Maximum gap near the Fermi level and maximum shift of a host atom in oxygen interstitials from calculations

Here, 7 oxygen interstitials are listed with their maximum gap near the Fermi level and maximum shift of a host atom. Each value was computed with PBEsol in VASP.

| crystal | crystal structure | defect | max. gap near the Fermi level (eV) | max. shift of a host atom (Å) |
|---|---|---|---|---|
| LiNbO3 | R3c | O interstitial, cell of 41 atoms | 2.719 | 0.770 |
| Sc4InN5 | C2/m | O interstitial, cell of 31 atoms | 1.020 | 0.382 |
| BaNaZrNbO6 | F-43m | O interstitial, cell of 31 atoms | 0.667 | 0.631 |
| MgS | wurtzite | O interstitial, +1.6% biaxial strain in the (0001) plane, cell of 37 atoms | 2.781 | 0.666 |
| AlAs | wurtzite | O interstitial, cell of 37 atoms | 1.402 | 0.727 |
| Bi2SeO2 | I4/mmm | O interstitial, cell of 26 atoms | 0.303 | 0.623 |
| WO3 | P4/nmm | O interstitial, cell of 33 atoms | 0.322 | 0.038 |

- Crystals with a larger maximum shift of a host atom tend to have a larger maximum gap near the Fermi level as well. This is a general trend and not a strict rule.
- The trend does not hold for the O interstitial in LiNbO3 and the O interstitial in MgS. The O interstitial in LiNbO3 has a maximum shift of a host atom of 0.770 Å, while the O interstitial in MgS has 0.666 Å. However, the O interstitial in LiNbO3 has a maximum gap near the Fermi level of 2.719 eV, which is smaller than the 2.781 eV of the O interstitial in MgS.
- The largest maximum gap near the Fermi level in the table belongs to the O interstitial in MgS (2.781 eV). The smallest maximum gap near the Fermi level belongs to the O interstitial in Bi2SeO2 (0.303 eV).